### Distance to the site's neighbours, change in volume per atom and gap between filled and empty levels of point defects in crystals that contain silicon

The following data cover 6 point defects in crystals that contain silicon. For each crystal they give the distance to the site's neighbours, change in volume per atom and gap between filled and empty levels, calculated with r2SCAN in the unnamed code.

| crystal | crystal structure | defect | mean distance to neighbours (Å) | change in volume (%) | gap between filled and empty levels (eV) |
|---|---|---|---|---|---|
| MgSiO3 | Cmcm | 25% Bi | 2.366 | 28.40 | 0.791 |
| Si3GeSn2N8 | Pm | Hf-doped, cell of 28 atoms | 1.996 | 0.37 | 2.558 |
| Si2GeSn | R3m | P-doped, cell of 28 atoms | 2.522 | -0.37 | 0.000 |
| Hf2SiGeO8 | I-4 | Sb-doped, cell of 60 atoms | 1.971 | 2.31 | 0.000 |
| Si5SnC6 | P3m1 | P-doped, cell of 48 atoms | 2.185 | 2.35 | 0.000 |
| ZnCu2SiSe4 | Pmn2_1 | Ge-doped, cell of 32 atoms | 2.396 | 0.78 | 0.668 |

The distance to the site's neighbours and the gap between filled and empty levels do not appear to be related in any clear way in these data.